### Properties of films that contain gallium: surface energy, work function, mean nearest-neighbour distance and density of states near the Fermi level

For each of 19 films that contain gallium, the table records the surface energy, work function, mean nearest-neighbour distance and density of states near the Fermi level as calculated with PBEsol in VASP.

```
crystal          crystal structure    film  surface energy (J/m²)  work function (eV)  mean nearest-neighbour distance (Å)  DOS within 0.2 eV of the Fermi level (states/eV per atom)
GaSb(100)                    I-4m2  10.9 Å                    0.5                4.44                               2.8560                                                      0.433
GaP(001)                 rock salt  10.2 Å                    0.5                4.68                               2.4728                                                      0.500
Ga3Sb2As(11-20)               P3m1   6.3 Å                    0.6                4.74                               2.5491                                                      0.066
BaGaAg2(11-20)                R-3m   9.1 Å                    0.8                3.39                               2.8335                                                      0.744
Ca2GaAg(010)                  Amm2   8.2 Å                    0.8                3.13                               2.8518                                                      0.857
GaFe2N(100)                   P2_1  12.2 Å                    1.0                4.37                               1.9356                                                      0.738
AlGaAu(110)           half-Heusler   6.4 Å                    1.1                4.59                               2.6069                                                      0.382
GaPd2Sb(100)                Pmn2_1   7.5 Å                    1.1                4.63                               2.5159                                                      0.428
Lu2MgGa(110)               Heusler   5.0 Å                    1.2                3.81                               2.9489                                                      0.948
LiGaPd2(110)               Heusler  10.5 Å                    1.2                4.27                               2.5443                                                      0.349
MgZrGaRu(110)                F-43m   9.1 Å                    1.4                3.59                               2.6187                                                      0.678
ZnGaNi2(110)                P4/mmm   6.1 Å                    1.5                4.87                               2.4195                                                      0.512
GaNiIrBi(010)               Pmn2_1  10.5 Å                    1.5                4.39                               2.4866                                                      0.661
AlGaNi2(110)               Heusler   4.1 Å                    1.6                4.85                               2.4655                                                      0.754
Ti2AlGa(110)                  Pmmm   6.9 Å                    1.8                4.36                               2.7300                                                      1.156
Ga2RhRu(110)               Heusler   8.5 Å                    1.9                4.84                               2.5469                                                      0.595
Ti3Al2Ga(100)                 C2/m   8.4 Å                    2.3                4.00                               2.7476                                                      1.227
MnGaCo2(110)               Heusler   8.0 Å                    2.5                4.75                               2.3925                                                      0.976
Ta3Ga2(100)                 P4/mbm  13.7 Å                    3.0                4.45                               2.5727                                                      0.580
```

Crystals with a larger work function tend to have a smaller mean nearest-neighbour distance, although the relation is not strict. Compared with GaFe2N(100), Ga2RhRu(110) has the larger work function (4.84 eV against 4.37 eV) and yet the larger mean nearest-neighbour distance (2.5469 Å against 1.9356 Å). A mean work function of 4.70 eV is found for the 3 crystals that contain nickel, and one of 4.25 eV for the remainder.